**Results for films that contain molybdenum: surface energy, density of states near the Fermi level and mean nearest-neighbour distance**

Below are 10 films that contain molybdenum. Their surface energy, density of states near the Fermi level and mean nearest-neighbour distance come from calculations with PBE, run in GPAW.

| crystal | crystal structure | film | surface energy (J/m²) | DOS within 0.2 eV of the Fermi level (states/eV per atom) | mean nearest-neighbour distance (Å) |
|---|---|---|---|---|---|
| AlCu2Mo(110) | P4/mmm | 7.9 Å | 1.629 | 0.479 | 2.5106 |
| TiFe2Mo(110) | P4/mmm | 4.2 Å | 2.244 | 1.018 | 2.4032 |
| MoSi3C4(11-20) | P3m1 | 7.8 Å | 2.246 | 0.272 | 1.8617 |
| WMoSi4(010) | Cmmm | 3.9 Å | 2.318 | 1.127 | 2.5141 |
| Co2MoB4(001) | Immm | 12.4 Å | 2.335 | 0.416 | 1.9358 |
| NbMo(110) | CsCl type | 6.8 Å | 2.679 | 1.179 | 2.7480 |
| Nb3W2Mo(11-20) | P3m1 | 6.8 Å | 2.727 | 1.059 | 2.7350 |
| WMo(010) | Cmmm | 4.5 Å | 2.889 | 1.053 | 2.5833 |
| TiMoC(11-20) | P3m1 | 7.5 Å | 2.954 | 0.795 | 2.0569 |
| Mo2C(010) | Pbcn | 9.1 Å | 2.988 | 0.702 | 2.0798 |

Put the density of states near the Fermi level column next to the surface energy column and no pattern appears. In this set there is no clear link between them. The surface energy is highest for Mo2C(010) (2.988 J/m²) and lowest for AlCu2Mo(110) (1.629 J/m²).